Films with (0001) faces: density of states near the Fermi level, work function and mean nearest-neighbour distance

Below are the density of states near the Fermi level, work function and mean nearest-neighbour distance for 7 films with (0001) faces. I computed every value with PBEsol in GPAW 26.7.0.

| crystal | crystal structure | film | DOS within 0.2 eV of the Fermi level (states/eV per atom) | work function (eV) | mean nearest-neighbour distance (Å) |
|---|---|---|---|---|---|
| Zn(0001) | – | 7 Å, Zn at the surface | 0.2 | 4.523 | 2.6120 |
| Ga2InPt2(0001) | – | 10 Å, In at the surface | 0.3 | 3.771 | 2.5809 |
| Ge(0001) | P6_3/mmc | 17.4 Å | 0.4 | 4.242 | 2.8700 |
| Ga(0001) | R-3m | 18.4 Å | 0.4 | 4.499 | 2.6016 |
| TaSi2(0001) | P6_422 | 4.4 Å | 0.6 | 4.415 | 2.5585 |
| InC(0001) | P6_3/mmc | 5.0 Å | 0.7 | 4.507 | 2.2132 |
| Ru(0001) | – | 8 Å, Ru at the surface | 1.2 | 5.116 | 2.5682 |

- Ge(0001) has the largest mean nearest-neighbour distance in the table (2.8700 Å), and InC(0001) has the smallest mean nearest-neighbour distance (2.2132 Å).
- The mean nearest-neighbour distance and the density of states near the Fermi level tend to move in opposite directions in this table, although a few rows break the pattern.
- I note Ge(0001) as an exception. Against Ga2InPt2(0001), it has the larger mean nearest-neighbour distance (2.8700 Å against 2.5809 Å), while its density of states near the Fermi level is higher (0.4 states/eV per atom against 0.3 states/eV per atom).
- For TaSi2(0001) and Ru(0001) the mean nearest-neighbour distance is almost the same (2.5585 Å, 2.5682 Å). The density of states near the Fermi level is not: 0.6 states/eV per atom for TaSi2(0001), 1.2 states/eV per atom for Ru(0001).